## Calculated maximum gap near the Fermi level, maximum shift of a host atom and defect formation energy of point defects in crystals that contain selenium

We calculate the maximum gap near the Fermi level, maximum shift of a host atom and defect formation energy of 17 point defects in crystals that contain selenium with PBE+D3(BJ), using VASP, and collect the results in the table below.

| crystal | crystal structure | defect | max. gap near the Fermi level (eV) | max. shift of a host atom (Å) | defect formation energy (eV) |
|---|---|---|---|---|---|
| In2SeS | Cm | In vacancy (site 1 of 6), cell of 35 atoms | 0.695 | 1.513 | 2.50 |
| W2Se3S | Pmn2_1 | S interstitial, cell of 25 atoms | 0.701 | 1.610 | 2.27 |
| WSe2 | P6_3/mmc | Li interstitial, +1% biaxial strain in the (0001) plane, cell of 25 atoms | 0.792 | 0.075 | -0.12 |
| Ga3InSe3S | P3m1 | Se-on-S antisite, cell of 32 atoms | 0.718 | 0.049 | 0.22 |
| In4Se3S | P3m1 | S-on-Se antisite (site 1 of 3), cell of 32 atoms | 0.453 | 0.034 | -0.22 |
| GaIn3Se4 | P3m1 | Se vacancy (site 1 of 4), cell of 31 atoms | 0.406 | 0.273 | 2.18 |
| Mo2Se3S | P3m1 | H interstitial, cell of 25 atoms | 0.428 | 0.056 | 0.95 |
| GaInTeSe | R3m | In vacancy, +1% biaxial strain in the (0001) plane, cell of 27 atoms | 0.273 | 0.875 | 2.03 |
| WMoSe4 | P-6m2 | Se vacancy (next to 3 W), −1.6% biaxial strain in the (0001) plane, cell of 23 atoms | 0.675 | 0.099 | 2.92 |
| HfSnSe2S2 | P3m1 | Hf vacancy, −3.6% biaxial strain in the (0001) plane, cell of 23 atoms | 0.492 | 1.043 | 6.44 |
| GaIn3Se2S2 | P3m1 | S-on-Se antisite (site 2 of 2), cell of 32 atoms | 0.529 | 0.025 | -0.29 |
| ZrHf2Se3S3 | P3m1 | Hf vacancy (site 2 of 2), cell of 35 atoms | 0.348 | 1.059 | 6.47 |
| InSe | P-6m2 | O interstitial, cell of 33 atoms | 0.413 | 0.467 | -1.65 |
| Sn2SeS3 | C2/m | S-on-Sn antisite (site 3 of 3), cell of 24 atoms | 0.709 | 0.353 | 2.83 |
| ZrHfSeS3 | P3m1 | Zr vacancy, cell of 23 atoms | 0.783 | 1.551 | 6.09 |
| Mo2TeSe3 | Pmn2_1 | Te-on-Se antisite (site 2 of 3), cell of 24 atoms | 0.642 | 0.075 | 0.68 |
| HfSeS | P2/m | S-on-Se antisite, cell of 24 atoms | 0.495 | 0.024 | -0.54 |

Sort the table by defect formation energy, and the maximum shift of a host atom mostly increases along with it. Compare the H interstitial in Mo2Se3S and the O interstitial in InSe: the defect formation energy is 0.95 eV for the H interstitial in Mo2Se3S and -1.65 eV for the O interstitial in InSe, while the maximum shift of a host atom is 0.056 Å and 0.467 Å. So the H interstitial in Mo2Se3S has the higher defect formation energy but a smaller maximum shift of a host atom. The S interstitial in W2Se3S has the largest maximum shift of a host atom in the table, 1.610 Å, and the S-on-Se antisite in HfSeS has the smallest, 0.024 Å. Split the table into the 3 crystals that contain molybdenum and the rest. The mean maximum shift of a host atom is 0.077 Å in the first group and 0.639 Å in the second.

We treat the defects as neutral and take the pure elements as the source and sink for added or removed atoms.